# Volume per atom, formation energy, band gap and maximum atomic spin moment of crystals of four elements

Calculated values (r2SCAN+rVV10, the unnamed code) of the volume per atom, formation energy, band gap and maximum atomic spin moment are listed for 6 crystals of four elements.

\begin{tabular}{lrrrrr}
\hline
crystal & structure & volume per atom (Å³) & formation energy (eV/atom) & band gap (eV) & max. spin moment of an atom (μB) \\
\hline
In2Co6CN & Fm-3m & 11.1 & -0.014 & 0.0 & 1.19 \\
La2ZrCoO6 & Fm-3m & 12.9 & -3.082 & 0.0 & 2.59 \\
ZnFeC2O6 & R-3 & 9.4 & -1.536 & 0.0 & 3.47 \\
Li12Mn4SO11 & Amm2 & 10.5 & -1.995 & 0.4 & 3.09 \\
Ba2TaFeO6 & Fm-3m & 13.2 & -2.993 & 1.2 & 4.09 \\
La2AlFeO6 & Fm-3m & 11.3 & -3.224 & 1.4 & 3.90 \\
\hline
\end{tabular}

The band gap tends to be larger where the maximum atomic spin moment is larger. Counterexample: ZnFeC2O6 and Li12Mn4SO11. Maximum atomic spin moment: 3.47 μB and 3.09 μB. Band gap: 0.0 eV and 0.4 eV. So ZnFeC2O6 has the larger maximum atomic spin moment and yet the smaller band gap. Mean band gap: 0.9 eV for the 3 crystals that contain iron, 0.1 eV for the rest.